Here are 7 crystals of space group P4/mmm that contain chlorine. Their band gap and effective electron mass were calculated with PBE in FLEUR MaX-R8.1. Relaxation was done separately, with PBEsol. Mean atomic mass comes straight from the formula, not from the calculations.

```
crystal     band gap (eV)  electron mass (mₑ)  mean atomic mass (u)
CaMgCl4             3.327                 0.4                 34.36
CsRbGe2Cl6          0.620                 0.1                 57.63
Rb2PtCl4            2.007                 0.9                 72.55
YBi2ClO4            1.427                 0.3                 75.79
CsKICl              4.032                 0.4                 83.59
LiTl2BiCl6          1.614                 0.2                 83.74
CsPbBrCl2           1.629                 0.2                 98.18
```

Crystals with a larger band gap mostly have a larger effective electron mass too. One exception is CsKICl. Its band gap is larger than that of Rb2PtCl4 (4.032 eV vs 2.007 eV), but its effective electron mass is smaller (0.4 mₑ vs 0.9 mₑ). Rb2PtCl4 has the largest effective electron mass (0.9 mₑ), CsRbGe2Cl6 the smallest (0.1 mₑ).